**Calculated minimum optical phonon frequencies of crystals that contain phosphorus**

For 10 crystals that contain phosphorus, the minimum optical phonon frequencies were calculated with LDA using SIESTA 5.4.2, and the results are collected in the following table. Derived from the formula alone, the mean atomic mass is not a calculated result.

| crystal | structure | mean atomic mass (u) | min. optical phonon at Γ (cm⁻¹) |
|---|---|---|---|
| PdP2 | C2/c | 56 | 116.3 |
| Mg3AsP | Pmm2 | 36 | 105.4 |
| SbAsP2 | P1 | 65 | 88.1 |
| GaBSbP | P3m1 | 58 | 76.9 |
| BaPb2P2 | P-3m1 | 123 | 57.9 |
| In2PN | P3m1 | 69 | 57.5 |
| Ga3Sb2P | Imm2 | 81 | 55.9 |
| MgHg2AsP | P3m1 | 106 | 47.8 |
| TlBAsP | R3m | 80 | 46.3 |
| In4As2PN | Cm | 82 | 31.2 |

In most cases, a crystal with a higher mean atomic mass has a lower minimum optical phonon frequency. BaPb2P2 and TlBAsP run against this tendency: the mean atomic mass of BaPb2P2 is higher (123 u against 80 u), yet its minimum optical phonon frequency is higher (57.9 cm⁻¹ against 46.3 cm⁻¹).